**Computed values of density, band gap and mean nearest-neighbour distance for crystals of 5 elements**

For this report, the density, band gap and mean nearest-neighbour distance of 19 crystals of 5 elements were calculated with LDA using GPAW 26.7.0, and the results are collected in the following table. Unlike the other columns, the mean atomic mass was not calculated but taken from the formula of each crystal.

| crystal | density (g/cm³) | band gap (eV) | mean nearest-neighbour distance (Å) | mean atomic mass (u) |
|---|---|---|---|---|
| TaCrWAsP2 (Cm) | 10.773 | 0.0 | 2.41 | 92 |
| TaWMoAs2P (Cm) | 11.502 | 0.0 | 2.49 | 107 |
| Al2In4B2Sb3As5 (P1) | 5.518 | 0.0 | 2.34 | 80 |
| Ba5SrSnPbO2 (P4/mmm) | 6.266 | 0.0 | 2.84 | 113 |
| Ga2In2SbAs2P (Pmm2) | 5.496 | 0.0 | 2.48 | 84 |
| BaSrZnMoO6 (R-3m) | 6.524 | 2.1 | 2.09 | 48 |
| Bi4Sb4Te10SeS (P1) | 7.362 | 0.2 | 2.93 | 135 |
| LaTiAlSnO6 (F-43m) | 6.455 | 1.9 | 2.05 | 43 |
| Al2In4B2Sb3As5 (C2) | 5.529 | 0.0 | 2.34 | 80 |
| GaIn3SbAs2P (Pm) | 5.587 | 0.0 | 2.51 | 90 |
| AlGaIn2SbAs3 (Pm) | 5.357 | 0.0 | 2.52 | 84 |
| CsRbAgBiBr6 (P4mm) | 4.963 | 0.0 | 2.92 | 101 |
| TaAlSiGeO8 (I-4m2) | 6.104 | 3.7 | 1.73 | 36 |
| TaReWAsP2 (Cm) | 12.920 | 0.0 | 2.45 | 115 |
| GeSn2PbSe2S2 (P4/mmm) | 6.466 | 0.0 | 2.78 | 92 |
| ZnCd3TeSe2S (Cm) | 5.759 | 0.5 | 2.46 | 90 |
| Y6GaPbBC (P4mm) | 6.120 | 0.0 | 2.59 | 83 |
| BaSrHfTiO6 (F-43m) | 7.095 | 2.5 | 2.14 | 55 |
| YTaSiGeO8 (I-4) | 6.910 | 3.5 | 1.78 | 42 |

The mean nearest-neighbour distance ranges from 1.73 Å for TaAlSiGeO8, which has the smallest mean nearest-neighbour distance, up to 2.93 Å for Bi4Sb4Te10SeS, which has the largest mean nearest-neighbour distance. There is a tendency in the table for a larger mean nearest-neighbour distance to go together with a higher mean atomic mass, even if not every crystal fits it. Y6GaPbBC does not follow this trend, however: its mean nearest-neighbour distance is larger than that of TaReWAsP2 (2.59 Å against 2.45 Å), yet its mean atomic mass, 83 u, is lower than the 115 u of TaReWAsP2.